## Calculated bulk modulus and longitudinal speed of sound for crystals that contain calcium

I ran LDA calculations in VASP 6.6.1 on 11 crystals that contain calcium, and the table below collects their bulk modulus and longitudinal speed of sound.

<table>
<tr><th>crystal</th><th>structure</th><th>bulk modulus (GPa)</th><th>longitudinal speed of sound (km/s)</th></tr>
<tr><td>CaLa</td><td>P4/mmm</td><td>26.32</td><td>3.163</td></tr>
<tr><td>Ca2ZnO3</td><td>P-3m1</td><td>149.81</td><td>7.027</td></tr>
<tr><td>BaCaCl2F2</td><td>P4mm</td><td>62.87</td><td>4.817</td></tr>
<tr><td>CaHg</td><td>CsCl type</td><td>49.72</td><td>3.211</td></tr>
<tr><td>CaBe2As2</td><td>P-3m1</td><td>80.12</td><td>6.019</td></tr>
<tr><td>CaHfSi2</td><td>Amm2</td><td>105.28</td><td>5.691</td></tr>
<tr><td>CaMg4O5</td><td>Immm</td><td>160.32</td><td>9.311</td></tr>
<tr><td>CaSe</td><td>rock salt</td><td>57.26</td><td>5.150</td></tr>
<tr><td>CaLi2</td><td>cubic Laves</td><td>18.01</td><td>4.939</td></tr>
<tr><td>SrCaTi2O6</td><td>Fm-3m</td><td>202.77</td><td>8.810</td></tr>
<tr><td>Ca2AsI</td><td>R-3m</td><td>38.10</td><td>4.121</td></tr>
</table>

Where the longitudinal speed of sound is higher, the bulk modulus is usually higher too. Compare CaLi2 with CaHg: CaLi2 has the higher longitudinal speed of sound (4.939 km/s versus 3.211 km/s), but a bulk modulus (18.01 GPa) that is lower than that of CaHg (49.72 GPa). For bulk modulus, the range runs from 18.01 GPa for CaLi2 up to 202.77 GPa for SrCaTi2O6.